## Values of work function and surface energy for a set of films with (001) faces that contain palladium

We look at 11 films with (001) faces that contain palladium in this table. The columns hold the work function and surface energy. Every value was calculated with the unnamed code using PBEsol.

```
crystal          crystal structure    film  work function (eV)  surface energy (J/m²)
V4Pd5(001)                  I4/mmm   5.5 Å                4.59                   2.22
AlPd8(001)                  I4/mmm   7.7 Å                5.08                   1.93
Pd(001)                        fcc   7.8 Å                5.22                   1.92
PdSi(001)                     Pnma  12.2 Å                4.62                   1.81
Pd4S(001)                  P-42_1c   8.3 Å                4.82                   1.57
ThPd(001)                     Pnma  14.5 Å                3.16                   1.56
PdGe(001)                     Pnma   6.2 Å                4.40                   1.41
NiPd2RuGe2(001)              P-4m2  19.2 Å                4.80                   1.40
Au2Pd(001)                  I4/mmm   6.0 Å                5.33                   1.28
NiPdSiGe(001)                 P2_1  11.1 Å                4.61                   1.14
PdSe2(001)                    Pa-3   9.5 Å                4.80                   0.35
```

In this set, V4Pd5(001) has the highest surface energy: 2.22 J/m². PdSe2(001) lies at the other end, with 0.35 J/m². Look at the work function and surface energy columns side by side. No clear trend appears in this set. A similar work function does not mean a similar surface energy. Pd4S(001) and PdSe2(001) show this. The work function is 4.82 eV against 4.80 eV, but the surface energy is 1.57 J/m² against 0.35 J/m².